Table of maximum atomic spin moment and density of states near the Fermi level for crystals of space group Cmmm

Calculations with LDA in VASP gave the maximum atomic spin moment and density of states near the Fermi level of 14 crystals of space group Cmmm, which the table reports.

```
crystal,max. spin moment of an atom (μB),DOS within 0.2 eV of the Fermi level (states/eV per atom)
CoPt3O6,2.5,0.32
VCrO4,2.1,0.44
MoSnO4,1.4,0.49
TiVO4,0.8,0.49
VMnO4,2.3,0.52
VMnS4,1.2,0.81
Fe2Co,2.5,0.83
Mn2FePd3,3.3,1.15
CoNi2Cu,1.5,1.28
FeRu,2.3,1.38
FeRh,2.5,1.39
Ni2CuRh,0.1,1.53
ZrV,0.0,1.65
CoRh,1.6,2.00
```

The maximum atomic spin moment and the density of states near the Fermi level appear unrelated in these data.